**Computed band gaps across crystals that contain selenium**

For 8 crystals that contain selenium, we calculated the band gaps using PBEsol as implemented in Quantum ESPRESSO, and the results are collected here. The crystal structures were relaxed beforehand with PBE. The mean atomic mass is set by the formula, not by the calculations.

| crystal | band gap (eV) | mean atomic mass (u) |
|---|---|---|
| CdHgTeSe (R3m) | 0.0 | 129.89 |
| CsYCdSe3 (Cmcm) | 2.0 | 95.19 |
| TaVSe5 (Pm) | 0.2 | 89.54 |
| ZrTiSe4 (P-4m2) | 0.0 | 75.83 |
| Ga6Se7 (P2_1/m) | 0.6 | 74.70 |
| Zn5Pb2SeS6 (R3m) | 0.6 | 72.33 |
| Ca2TeSe (R-3m) | 1.5 | 71.68 |
| CaCuSeO (Cmcm) | 0.0 | 49.65 |

Here the mean atomic mass and the band gap appear largely unrelated. The calculations say nothing about whether each of these crystals can be made, and a few are so far only on paper.